A table of maximum atomic spin moments for crystals of four elements

This table lists the maximum atomic spin moments of 14 crystals of four elements. The values were calculated with r2SCAN in VASP 6.6.1. The atomic positions and cells were relaxed with PBE+U beforehand. The calculations did not produce the mean atomic mass. It was worked out from the formula.

| crystal | structure | max. spin moment of an atom (μB) | mean atomic mass (u) |
|---|---|---|---|
| Mn2NiP2O8 | P2_1/c | 4.6 | 27.6 |
| TiMn3B2O8 | Pmc2_1 | 4.6 | 25.9 |
| MgMnGe2O6 | C2/c | 4.5 | 32.0 |
| V2MnPb3O9 | Cmcm | 4.4 | 61.5 |
| KMnAgO2 | Ama2 | 4.3 | 46.8 |
| LuY2Mn3O9 | P6_3cm | 3.7 | 44.1 |
| LiCrPt2O4 | P4/nmm | 3.3 | 64.1 |
| LiMn2CoO6 | C2/m | 2.9 | 27.2 |
| Ba3CrHgO6 | C2/c | 2.1 | 69.1 |
| Li2CrSiO5 | Pmn2_1 | 2.0 | 19.3 |
| VTlSi2O6 | C2/c | 1.9 | 40.7 |
| Na2GaNiF7 | Imma | 1.8 | 27.9 |
| Sr2LaNi4O8 | Amm2 | 1.5 | 45.1 |
| LiV2BiO7 | P2_1 | 0.0 | 39.1 |

There is no obvious pattern linking the mean atomic mass to the maximum atomic spin moment in these data. Compare Mn2NiP2O8 and Na2GaNiF7. Their mean atomic mass is almost the same, 27.6 u and 27.9 u. Their maximum atomic spin moment is not, with 4.6 μB for Mn2NiP2O8 and 1.8 μB for Na2GaNiF7. Of the crystals in the table, 7 contain manganese. Their mean maximum atomic spin moment is 4.1 μB. The mean maximum atomic spin moment of all others is 1.8 μB.